**Survey of mean nearest-neighbour distance and formation energy across crystals that contain hafnium**

The mean nearest-neighbour distance and formation energy tabulated here were calculated for 11 crystals that contain hafnium. The calculations used SevenNet-l3i5 and were run in SevenNet 0.13.0.

| crystal | mean nearest-neighbour distance (Å) | formation energy (eV/atom) |
|---|---|---|
| HfAg4SnPb2Se8 (C2) | 2.6484 | −0.436 |
| Hf3NbS8 (P-4m2) | 2.5252 | −1.141 |
| Hf4Ni7Ge6 (Im-3m) | 2.5097 | −0.650 |
| Hf4TiCN4 (R3m) | 2.2379 | −1.636 |
| Sr2HfO4 (Pbam) | 2.2225 | −3.164 |
| Hf5SN5O (Cm) | 2.1996 | −1.848 |
| ZrHfO4 (Pmmn) | 2.0782 | −3.401 |
| Hf3SnO8 (Pmm2) | 2.0457 | −2.991 |
| BaHfAl2O6 (Imm2) | 1.9973 | −2.920 |
| Hf2TiSiO8 (Imm2) | 1.8918 | −3.094 |
| HfSiO4 (P2_1/c) | 1.8400 | −2.948 |

As a rule, though not without exceptions, the crystals with a larger mean nearest-neighbour distance are also those with a higher formation energy. One departure from the trend involves Sr2HfO4 and BaHfAl2O6. The mean nearest-neighbour distance is 2.2225 Å for Sr2HfO4 and 1.9973 Å for BaHfAl2O6, whereas the formation energy is −3.164 eV/atom and −2.920 eV/atom respectively, so the formation energy of Sr2HfO4 is lower despite its larger mean nearest-neighbour distance. The highest formation energy in the table belongs to HfAg4SnPb2Se8 (−0.436 eV/atom). The lowest formation energy belongs to ZrHfO4 (−3.401 eV/atom). A near match in mean nearest-neighbour distance, 2.2379 Å for Hf4TiCN4 and 2.2225 Å for Sr2HfO4, does not carry over to the formation energy, which is −1.636 eV/atom and −3.164 eV/atom respectively. If the table is divided according to whether the crystals contain oxygen, the 7 that do have a mean formation energy of −2.909 eV/atom and the rest −0.966 eV/atom.

Calculations of this kind do not show whether all of these crystals can be made, and some exist only on paper.